Calculations with PET-OMAD-S in UPET 0.3.1 were carried out for 14 crystals of space group P4mm. The resulting bulk modulus and elastic constant C11 are summarized in the table.

```
crystal     bulk modulus (GPa)  C11 (GPa)
Nb2V2CN3                   293        476
ReMoO6                     223        372
Al3NiRhRu                  182        284
Hf2Zn3Rh3                  147        221
Ti2CuAg                    128        168
TiAlCu2                    127        151
Hf2Si2PBr                  120        208
BaNbAg2Sb4                  59         75
BaZrAg2Sb4                  59         91
BaTiAg2Sb4                  56         79
SrHfSb2Te2                  49         90
Li2PbAsP                    42         53
CsSc2AsC                    33         78
CaSc2Sn2                    31         60
```

- In most cases, the bulk modulus is higher where the elastic constant C11 is higher.
- Counter to the trend, SrHfSb2Te2 shows a bulk modulus of 49 GPa, which is lower than the 59 GPa found for BaNbAg2Sb4, even though SrHfSb2Te2 has the higher elastic constant C11 (90 GPa against 75 GPa).
- When the table is divided into the 4 crystals that contain antimony and the others, mean bulk moduli of 56 GPa and 133 GPa are found, respectively.
- Values of the bulk modulus range from 31 GPa for CaSc2Sn2 to 293 GPa for Nb2V2CN3.